# Table of density and volume per atom for crystals of space group I4/mcm

The table lists the density and volume per atom of 10 crystals of space group I4/mcm, calculated with PBEsol in VASP.

```
crystal   density (g/cm³)  volume per atom (Å³)
W2B                  17.2                  12.2
Hf2Si                11.7                  18.1
FeGe2                 8.1                  13.7
Al2Au                 8.1                  17.2
GaSb2                 7.1                  24.3
Sb                    6.2                  32.5
CsPb2Br5              5.9                  33.5
Na2Au                 5.4                  24.7
AlAsS3                3.4                  19.4
Sr                    2.6                  55.8
```

A higher density mostly goes with a smaller volume per atom in this table. Sb goes against this tendency. Its density is higher than that of AlAsS3 (6.2 g/cm³ against 3.4 g/cm³), yet its volume per atom, 32.5 Å³, is larger than the 19.4 Å³ of AlAsS3. The mean atomic mass of Sb is 121.76 u, compared with 39.62 u for AlAsS3. That is why Sb ends up denser even with its larger volume per atom, because density is simply mean atomic mass divided by volume per atom. The volume per atom ranges from 12.2 Å³ for W2B to 55.8 Å³ for Sr.